Point defects in crystals that contain nitrogen: distance to the site's neighbours, change in volume per atom and density of states near the Fermi level

The following table gives calculated values of distance to the site's neighbours, change in volume per atom and density of states near the Fermi level for 11 point defects in crystals that contain nitrogen. All calculations used PBEsol and were run in VASP 6.6.1.

| crystal | crystal structure | defect | mean distance to neighbours (Å) | change in volume (%) | DOS within 0.4 eV of the Fermi level (states/eV per atom) |
|---|---|---|---|---|---|
| HfMoN2 | P-6m2 | 12.5% V | 2.138 | -0.7 | 0.4 |
| Mg4VN4 | P-43m | 6.25% C | 2.171 | 0.3 | 0.3 |
| TaWCN | Pmm2 | 25% O, −2% biaxial strain in the (001) plane | 2.203 | 0.1 | 0.1 |
| Zr3HfC3N | R3m | W-doped, cell of 32 atoms | 2.234 | -1.0 | 0.2 |
| Zr2HfN3 | P-3m1 | 25% Nb | 2.240 | -1.9 | 0.3 |
| Hf2TiN3 | I4/mmm | Zr-doped, cell of 30 atoms | 2.242 | 0.3 | 0.4 |
| TiMo3CN3 | P3m1 | P-doped, cell of 32 atoms | 2.294 | 2.7 | 0.4 |
| TiN | rock salt | S-doped, cell of 32 atoms | 2.313 | 3.7 | 0.4 |
| Hf2Ti5N7 | C2/m | Bi-doped, cell of 28 atoms | 2.335 | 4.8 | 0.4 |
| MoN | P6_3/mmc | F-doped, cell of 32 atoms | 2.344 | 1.9 | 0.5 |
| ThN | rock salt | Br-doped, cell of 32 atoms | 2.776 | 2.7 | 0.4 |

In general, the larger the distance to the site's neighbours, the larger the change in volume per atom, although the trend is not strict. Compare Zr2HfN3 with 25% Nb and Mg4VN4 with 6.25% C: the distance to the site's neighbours is 2.240 Å for Zr2HfN3 with 25% Nb and 2.171 Å for Mg4VN4 with 6.25% C, so Zr2HfN3 with 25% Nb has the larger distance to the site's neighbours. Its change in volume per atom, however, is smaller: -1.9 % against 0.3 %. At one end of the distance to the site's neighbours range stands Br-doped ThN with 2.776 Å. At the other end stands HfMoN2 with 12.5% V with 2.138 Å. With distance to the site's neighbours values of 2.335 Å and 2.344 Å, Bi-doped Hf2Ti5N7 and F-doped MoN are almost equal in this respect. Their changes in volume per atom, 4.8 % and 1.9 %, differ clearly.